## Distance to the site's neighbours, change in volume per atom and maximum gap near the Fermi level for a set of point defects in crystals that contain oxygen

Calculated values of the distance to the site's neighbours, change in volume per atom and maximum gap near the Fermi level follow for 7 point defects in crystals that contain oxygen. The method is vdW-DF-C09, and the program is SIESTA.

| crystal | crystal structure | defect | mean distance to neighbours (Å) | change in volume (%) | max. gap near the Fermi level (eV) |
|---|---|---|---|---|---|
| Pb3O4 | P4_2/mbc | Ga-doped, cell of 28 atoms | 2.05 | −4.277 | 1.04 |
| LaYTa2O8 | P2 | 6.25% Cl | 2.38 | 4.404 | 3.00 |
| GeO2 | rutile | 6.25% Pb | 2.12 | 2.978 | 0.48 |
| WO3 | P6/mmm | 11.1% Si | 1.82 | 0.384 | 0.34 |
| MgZnO2 | P4/mmm | 10% In | 2.20 | 3.366 | 1.30 |
| TiGeN2O | Cm | 8.33% C | 2.06 | 1.935 | 1.51 |
| KLaTi2O6 | P4/mmm | 16.7% N | 1.94 | 2.171 | 1.07 |

The largest maximum gap near the Fermi level belongs to LaYTa2O8 with 6.25% Cl (3.00 eV), the smallest maximum gap near the Fermi level to WO3 with 11.1% Si (0.34 eV). Crystals with a larger distance to the site's neighbours mostly have a larger maximum gap near the Fermi level as well. Compare GeO2 with 6.25% Pb with KLaTi2O6 with 16.7% N: the distance to the site's neighbours is 2.12 Å and 1.94 Å, so GeO2 with 6.25% Pb has the larger distance to the site's neighbours. The maximum gap near the Fermi level of GeO2 with 6.25% Pb (0.48 eV) is nevertheless smaller than that of KLaTi2O6 with 16.7% N (1.07 eV).